# Density and mean nearest-neighbour distance across crystals of three elements

Calculations with PBE in the unnamed code gave the density and mean nearest-neighbour distance listed here. The table holds 14 crystals of three elements. Unlike the other columns, the mean atomic mass is not computed. The formula gives it.

| crystal | structure | density (g/cm³) | mean nearest-neighbour distance (Å) | mean atomic mass (u) |
|---|---|---|---|---|
| Ti3GeO8 | C2/m | 4.56 | 1.935 | 29 |
| SrCrO3 | cubic perovskite | 5.53 | 2.076 | 38 |
| Sc2Sn2Te5 | Cm | 5.53 | 2.938 | 107 |
| Co3Ni2Pt3 | R3m | 13.96 | 2.552 | 110 |
| Zn2Sn3O5 | R-3m | 6.80 | 2.347 | 57 |
| ScBO3 | R-3c | 3.36 | 1.538 | 21 |
| Al4Pt3Ir | R3 | 12.47 | 2.590 | 111 |
| ZrSi5N8 | Pm | 3.49 | 1.762 | 25 |
| Hf3NbO8 | P-4m2 | 9.31 | 2.062 | 63 |
| Al5Cu3Ru2 | P4/mmm | 6.50 | 2.568 | 53 |
| GaBiO3 | R3c | 8.58 | 2.026 | 65 |
| YAl3O6 | Cm | 3.89 | 1.843 | 27 |
| OsBiP | Pmn2_1 | 12.12 | 2.471 | 143 |
| Zr3Nb2N5 | R-3m | 7.60 | 2.253 | 53 |

The mean nearest-neighbour distance ranges from 1.538 Å for ScBO3 to 2.938 Å for Sc2Sn2Te5. Sort the crystals by mean atomic mass. The mean nearest-neighbour distance then mostly rises along the list. So a higher mean atomic mass tends to go with a larger mean nearest-neighbour distance. GaBiO3 and Al5Cu3Ru2 are one exception. The mean atomic mass of GaBiO3 is higher (65 u against 53 u). But its mean nearest-neighbour distance is smaller (2.026 Å against 2.568 Å).

Keep in mind that PBE usually overestimates volumes a little. The densities are therefore a little low.